## Elastic constant C12, net spin moment per atom, Young's modulus and elastic constant C11 across crystals of three elements

For each of 6 crystals of three elements, we calculated the elastic constant C12, net spin moment per atom, Young's modulus and elastic constant C11 with r2SCAN, using the unnamed plane-wave code.

```
crystal,structure,C12 (GPa),net moment per atom (μB),Young's modulus (GPa),C11 (GPa)
MnCoF6,R-3,-11.1,0.750,78.36,69
SrMnF6,Fm-3m,10.6,0.375,53.10,141
CoPtBr6,R-3,16.2,0.375,51.73,55
Mn4GeTe5,R-3m,33.0,2.000,80.67,96
Mn2ZnO6,P-31m,130.2,0.444,163.13,307
Fe6Ge2C,P-62m,163.9,1.457,201.89,269
```

Crystals with a higher Young's modulus tend to have a larger net spin moment per atom as well, though not without exceptions. Compare Mn2ZnO6 and MnCoF6. The Young's modulus of Mn2ZnO6 (163.13 GPa) is higher than that of MnCoF6 (78.36 GPa), but the net spin moment per atom of Mn2ZnO6 (0.444 μB) is smaller than that of MnCoF6 (0.750 μB).